## Shear modulus and elastic constant C11 of crystals that contain tantalum

For 9 crystals that contain tantalum, the table reports shear modulus and elastic constant C11 as obtained from calculations with SevenNet-l3i5. These calculations were carried out in SevenNet 0.13.0. The mean atomic mass requires no calculation beyond the formula of each crystal.

```
crystal              mean atomic mass (u)  shear modulus (GPa)  C11 (GPa)
Ta5MoN6 (P-31m)                      90.4               154.36        542
Ta5WN6 (P-31m)                       97.7               149.86        533
TaCo6W (P-6m2)                       89.8                76.24        403
TaAlFe2 (Heusler)                    79.9                73.42        327
TaCo3 (Cu3Au type)                   89.4                74.49        320
Ta2AlRu3 (P4/mmm)                   115.3                30.74        268
Ta2NbC3 (P3)                         81.8                77.25        266
TiTaFe2 (Heusler)                    85.1                45.61        260
Ta2Al8NiCu (P4/mmm)                  58.3                47.04        139
```

Across the table, the shear modulus is highest for Ta5MoN6 and lowest for Ta2AlRu3. The two values are 154.36 GPa and 30.74 GPa. In most cases, a higher shear modulus goes with a higher elastic constant C11.

Ta2NbC3 runs against this tendency when compared with TaAlFe2. Its shear modulus is higher, with 77.25 GPa as opposed to 73.42 GPa. Its elastic constant C11, however, is lower, with 266 GPa as opposed to 327 GPa. The mean shear modulus is 50.40 GPa over the 3 crystals that contain aluminium. Over all other crystals it is 96.30 GPa.